Density of states near the Fermi level and work function for a set of films with (10-10) faces

We calculated the density of states near the Fermi level and work function of 6 films with (10-10) faces. The method was PW91, and the program was GPAW 26.7.0. The results fill the table below. The atom positions and cell shapes come from an earlier relaxation with PBEsol.

```
crystal          crystal structure                     film  DOS within 0.2 eV of the Fermi level (states/eV per atom)  work function (eV)
Ag3Au(10-10)                     –  10 Å, Au at the surface                                                      0.270                 4.9
Ag3Pd(10-10)                     –  10 Å, Pd at the surface                                                      0.314                 4.8
CuAg3(10-10)                     –  10 Å, Cu at the surface                                                      0.289                 4.5
Ag(10-10)                        –  10 Å, Ag at the surface                                                      0.283                 4.4
CdAuSn2(10-10)                   –  12 Å, Sn at the surface                                                      0.387                 4.1
MgScPtSi(10-10)             P6_3mc                    3.7 Å                                                      1.064                 2.9
```

The work function and the density of states near the Fermi level tend to move in opposite directions. Where the work function is larger, the density of states near the Fermi level is usually lower. The tendency does not hold for Ag3Pd(10-10) and Ag(10-10). With 4.8 eV against 4.4 eV, Ag3Pd(10-10) has the larger work function, but with 0.314 states/eV per atom against 0.283 states/eV per atom, its density of states near the Fermi level is higher. MgScPtSi(10-10) has the highest density of states near the Fermi level in the table, at 1.064 states/eV per atom. Ag3Au(10-10) has the lowest, at 0.270 states/eV per atom.